**Single layers and their electron affinity, band gap and ionisation energy**

The table holds calculated electron affinity, band gap and ionisation energy. It covers 13 single layers. The calculations used LDA in CP2K 2026.2. The crystal structures were relaxed beforehand with a different method, PBE.

```
crystal	electron affinity (eV)	band gap (eV)	ionisation energy (eV)
MnFeP2Se6	4.68	0.31	5.0
ZnCdCl4	4.30	3.80	8.1
MgSnP2S6	4.16	1.84	6.0
MgZnCd2Cl8	4.34	3.86	8.2
AlCl3	2.76	5.35	8.1
InCl3	4.84	3.51	8.4
GaCl3	4.49	3.63	8.1
BiSb3Te4Se2	4.76	0.62	5.4
CrSiS3	5.06	0.85	5.9
MgCdCl4	4.37	3.92	8.3
CrSiTeS2	4.78	0.92	5.7
GeBiSbTe4	4.42	0.84	5.3
Sc4Te5Se	5.19	0.36	5.5
```

There is a negative tendency. Where the band gap is larger, the electron affinity is mostly smaller. An exception: InCl3 has a larger band gap than GeBiSbTe4 (3.51 eV against 0.84 eV). Its electron affinity is larger all the same (4.84 eV against 4.42 eV). Of all entries, Sc4Te5Se has the largest electron affinity: 5.19 eV. At the other end is AlCl3, with 2.76 eV. For the 6 crystals that contain chlorine, the electron affinity averages 4.18 eV. The remaining crystals average 4.72 eV.